## Calculated defect formation energy, maximum shift of a host atom and outward shift of the neighbours of copper vacancies

For 11 copper vacancies, we calculated defect formation energy, maximum shift of a host atom and outward shift of the neighbours with PET-OMAD-S in UPET. The results are in the table.

```
crystal     crystal structure                                                                 defect  defect formation energy (eV)  max. shift of a host atom (Å)  mean outward shift of neighbours (Å)
CdCu2SiSe4                I-4                             Cu vacancy (site 2 of 2), cell of 31 atoms                          0.08                           0.15                                 -0.13
BaCu3O4                  Cmmm                             Cu vacancy (site 1 of 2), cell of 31 atoms                          0.65                           0.13                                  0.13
AlCu                   P4/mmm  Cu vacancy, +1.5% biaxial strain in the (001) plane, cell of 31 atoms                          0.38                           0.11                                 -0.04
Al4CuPt3                   R3                                           Cu vacancy, cell of 31 atoms                          0.45                           0.10                                 -0.05
Ga4InCu3O8               Pmm2                             Cu vacancy (site 1 of 3), cell of 31 atoms                          0.94                           0.07                                  0.07
CuS2                     Pa-3                                           Cu vacancy, cell of 23 atoms                          0.51                           0.07                                  0.05
CaCu5                  P6/mmm                             Cu vacancy (8-fold site), cell of 35 atoms                          1.05                           0.05                                  0.01
ZnCu3                   P-6m2                   Cu vacancy (next to 9 Cu and 3 Zn), cell of 35 atoms                          1.09                           0.04                                 -0.02
CuPt                     R-3m                                           Cu vacancy, cell of 31 atoms                          0.87                           0.02                                 -0.02
Cu                        fcc                                           Cu vacancy, cell of 26 atoms                          1.20                           0.02                                 -0.02
CuPd7                   Fm-3m                                           Cu vacancy, cell of 31 atoms                          1.26                           0.01                                 -0.01
```

Across the table, the maximum shift of a host atom ranges from 0.01 Å for the Cu vacancy in CuPd7 to 0.15 Å for the Cu vacancy in CdCu2SiSe4. In most cases, the crystal with the larger maximum shift of a host atom has the lower defect formation energy. Not all crystals follow this. The Cu vacancy in BaCu3O4 has a larger maximum shift of a host atom than the Cu vacancy in Al4CuPt3, 0.13 Å against 0.10 Å. Its defect formation energy, 0.65 eV, is still higher than the 0.45 eV of the Cu vacancy in Al4CuPt3.

Defect energies are for neutral defects, with atoms exchanged with the pure elements.